Crystals of two elements: entropy at 298 K and formation energy

Using Quantum ESPRESSO at the PBEsol level, we have calculated the entropy at 298 K and formation energy of 18 crystals of two elements, and the table below sets them side by side.

| crystal | structure | entropy at 298 K (J/(K·mol of atoms)) | formation energy (eV/atom) |
|---|---|---|---|
| NiSi2 | fluorite | 22 | −0.4362 |
| LiZn | Fd-3m | 29 | −0.1961 |
| Li2S | antifluorite | 20 | −1.3666 |
| HgS | zinc blende | 44 | −0.1803 |
| KCl | rock salt | 41 | −2.0002 |
| MgAg | CsCl type | 38 | −0.2541 |
| Zr3Au | Pm-3n | 39 | −0.3915 |
| InPd | CsCl type | 44 | −0.5387 |
| AlAs | wurtzite | 28 | −0.4327 |
| InPd3 | Cu3Au type | 38 | −0.4521 |
| HfB | rock salt | 24 | −0.4247 |
| MoSb | WC type | 32 | 0.2248 |
| NaZn2 | cubic Laves | 39 | 0.0149 |
| SrSi2 | P4_332 | 31 | −0.4178 |
| LiGa | Fd-3m | 29 | −0.3413 |
| Al2Pt | antifluorite | 29 | −0.8641 |
| BN | zinc blende | 3 | −1.3924 |
| CdS | NiAs type | 39 | −0.4998 |

The formation energy does not appear to follow the entropy at 298 K in any clear way across this table. In the table, MoSb has the highest formation energy and KCl the lowest, with values of 0.2248 eV/atom and −2.0002 eV/atom respectively.